# Crystals that contain tin: minimum optical phonon frequency and mean nearest-neighbour distance

The minimum optical phonon frequency and mean nearest-neighbour distance of 14 crystals that contain tin were calculated with rev-vdW-DF2, using VASP 6.6.1, and are collected in the table.

\begin{tabular}{lrrr}
\hline
crystal & structure & min. optical phonon at Γ (cm⁻¹) & mean nearest-neighbour distance (Å) \\
\hline
SnO & P4/nmm & 111 & 2.25 \\
LiIn2Sn & Heusler & 77 & 3.20 \\
ZnSnO2 & P2\_1/m & 63 & 2.05 \\
ZnSnS2 & R3m & 40 & 2.44 \\
MgSnO3 & R3m & 36 & 2.03 \\
GeSnPI & Pmn2\_1 & 36 & 2.65 \\
GeSnSeS & P2\_1/m & 31 & 2.56 \\
WSnS4 & P-6m2 & 31 & 2.51 \\
Sn2H2Se & C2/m & 30 & 2.13 \\
V2Sn3O8 & C2 & 26 & 1.84 \\
Ge3SnTe2Se2 & Pm & 21 & 2.71 \\
WSnSe4 & P-6m2 & 21 & 2.66 \\
WSnTe4 & P-6m2 & 13 & 2.92 \\
SnC & P-6m2 & -185 & 2.08 \\
\hline
\end{tabular}

The minimum optical phonon frequency does not follow the mean nearest-neighbour distance in any evident way in these data. Compare ZnSnO2 and SnC: the mean nearest-neighbour distance is 2.05 Å and 2.08 Å, practically the same, but the minimum optical phonon frequency is 63 cm⁻¹ and -185 cm⁻¹. Where a phonon frequency is listed as negative, the frequency is in fact imaginary. It follows that the structure cannot be stable in this form.